Electron affinity, ionisation energy and minimum direct gap of films with (11-20) faces

Table entries give the electron affinity, ionisation energy and minimum direct gap for 14 films with (11-20) faces. These values come from LDA calculations carried out in CP2K. Each crystal structure had first been relaxed using PBEsol.

| crystal | crystal structure | film | electron affinity (eV) | ionisation energy (eV) | minimum direct gap (eV) |
|---|---|---|---|---|---|
| GaInN2(11-20) | P3m1 | 8.4 Å | 5.0 | 5.758 | 0.7 |
| SiGeSn2(11-20) | R3m | 8.6 Å, H-capped | 3.5 | 4.487 | 1.2 |
| Ga2In3As2P3(11-20) | R3m | 6.1 Å | 4.9 | 5.269 | 0.6 |
| AlGa4P2N3(11-20) | R3m | 6.8 Å | 4.2 | 5.493 | 1.2 |
| In3AsP2(11-20) | P3m1 | 10.5 Å | 4.3 | 5.192 | 0.9 |
| MgPbO3(11-20) | R3c | 8.1 Å | 6.5 | 7.128 | 0.7 |
| Zn2HgTe3(11-20) | P3m1 | 8.8 Å | 3.9 | 5.226 | 1.4 |
| AlGaAsN(11-20) | P3m1 | 3.5 Å | 3.3 | 5.428 | 2.1 |
| Y2ScAlO6(11-20) | P-6m2 | 3.5 Å | 2.7 | 6.249 | 3.6 |
| InAlSb2(11-20) | P3m1 | 6.7 Å | 4.6 | 5.105 | 0.9 |
| MgO(11-20) | wurtzite | 6.6 Å | 3.0 | 5.837 | 2.8 |
| In5SbAs4(11-20) | R3m | 8.7 Å | 4.2 | 4.924 | 0.7 |
| InCuO2(11-20) | P6_3/mmc | 8.3 Å | 4.7 | 4.945 | 0.2 |
| Zn2TeS(11-20) | P3m1 | 8.1 Å | 3.6 | 5.569 | 2.0 |

Crystals with a larger electron affinity tend to have a smaller minimum direct gap. MgPbO3(11-20) and InCuO2(11-20) run against this tendency. MgPbO3(11-20) has the larger electron affinity (6.5 eV against 4.7 eV), yet its minimum direct gap is larger (0.7 eV against 0.2 eV). InAlSb2(11-20) and In5SbAs4(11-20) form a second exception. InAlSb2(11-20) has the larger electron affinity of the two, at 4.6 eV against 4.2 eV. Its minimum direct gap, however, is larger than that of In5SbAs4(11-20), at 0.9 eV against 0.7 eV.